# Crystals that contain aluminium: band gaps

This table contains calculated values of the band gaps for 9 crystals that contain aluminium. The calculations were made with G0W0@PBE in VASP 6.6.1. The calculations were based on structures previously relaxed with LDA. The mean atomic mass column follows directly from the formula, not from the calculations.

```
crystal     structure  mean atomic mass (u)  band gap (eV)
ScAlO3            R-3                  24.0          7.165
LaAlO3           R-3c                  42.8          5.665
ScAl4GaN6        P3m1                  25.6          4.295
GaAlN2          P-6m2                  31.2          3.516
ScAlN2          P-6m2                  25.0          3.003
LiAlSe2          R-3m                  48.0          2.553
Sc2Al3GaN6       P3m1                  27.1          2.348
ScAlN2           R-3m                  25.0          1.895
AlB3P4          P-43m                  22.9          1.604
```

No systematic connection between the band gap and the mean atomic mass can be made out from the values listed. Among the crystals listed, the band gap is largest for ScAlO3 at 7.165 eV and smallest for AlB3P4 at 1.604 eV.